The table lists 18 films that contain copper with their mean nearest-neighbour distance, work function and density of states near the Fermi level. All values were calculated with PBEsol in the unnamed code.

| crystal | crystal structure | film | mean nearest-neighbour distance (Å) | work function (eV) | DOS within 0.2 eV of the Fermi level (states/eV per atom) |
|---|---|---|---|---|---|
| CuPd(10-10) | – | 9 Å, Cu at the surface | 2.521 | 4.9 | 0.79 |
| Al2NiCu(110) | P4/mmm | 10.2 Å | 2.465 | 4.7 | 0.34 |
| Al3Cu2(010) | C2/m | 4.4 Å | 2.549 | 4.1 | 0.41 |
| ScHfCu2(110) | P4/mmm | 4.5 Å | 2.565 | 3.7 | 1.29 |
| Co2CuAuSi4(010) | – | 11 Å, Au at the surface | 2.297 | 4.3 | 0.53 |
| Ca2CuO3(100) | Immm | 6.5 Å | 1.984 | 2.8 | 0.25 |
| CoCuAg(11-20) | P3m1 | 4.0 Å | 2.434 | 4.5 | 0.87 |
| CuSe(110) | zinc blende | 5.7 Å | 2.299 | 5.6 | 1.25 |
| CuSn(10-10) | NiAs type | 7.1 Å | 2.530 | 4.3 | 0.49 |
| Ni2Cu7(10-10) | P-31m | 7.5 Å | 2.416 | 4.5 | 0.66 |
| Al7Ni2Cu9(100) | – | 9 Å, Ni at the surface | 2.441 | 4.6 | 0.50 |
| In2CuAu3(110) | – | 8 Å, In at the surface | 2.764 | 4.6 | 0.40 |
| ErYCu2(110) | Heusler | 4.8 Å | 2.725 | 3.0 | 2.20 |
| Cu2GeTe3(010) | – | 13 Å, Te at the surface | 2.509 | 4.6 | 0.18 |
| Zn2Cu2AgAuPt2(110) | – | 9 Å, Au at the surface | 2.596 | 5.1 | 0.38 |
| YCu2(100) | Imma | 4.2 Å | 2.547 | 3.7 | 0.86 |
| CoCu4(100) | C2/m | 7.3 Å | 2.456 | 4.8 | 0.88 |
| Th2Cu(101) | I4/mcm | 8.9 Å | 2.873 | 3.3 | 1.36 |

The density of states near the Fermi level ranges from 0.18 states/eV per atom for Cu2GeTe3(010) to 2.20 states/eV per atom for ErYCu2(110). For these crystals, the work function and the density of states near the Fermi level do not seem to be related.